Films with (10-10) faces and their surface energy and mean nearest-neighbour distance

We calculated the surface energy and mean nearest-neighbour distance of 7 films with (10-10) faces with PET-OMat-S. The runs were done in UPET. The table shows the results.

```
crystal        crystal structure    film  surface energy (J/m²)  mean nearest-neighbour distance (Å)
Zn(10-10)                    hcp   9.1 Å                  0.505                               2.7113
FeNi(10-10)                 R-3m   4.4 Å                  2.291                               2.3997
VAlC2(10-10)              P6_3mc  14.3 Å                  1.726                               1.9312
Ni(10-10)                    hcp   8.5 Å                  2.054                               2.4272
LuF3(10-10)                P-3m1  13.4 Å                  0.329                               2.1600
Cr2AlC(10-10)           P6_3/mmc   7.3 Å                  2.667                               2.1263
Ir(10-10)                    hcp   9.5 Å                  2.181                               2.6814
```

There is no clear link between the mean nearest-neighbour distance and the surface energy here. The mean nearest-neighbour distance ranges from 1.9312 Å for VAlC2(10-10) to 2.7113 Å for Zn(10-10). Zn(10-10) and Ir(10-10) have nearly the same mean nearest-neighbour distance, 2.7113 Å and 2.6814 Å. Their surface energy differs clearly: 0.505 J/m² against 2.181 J/m².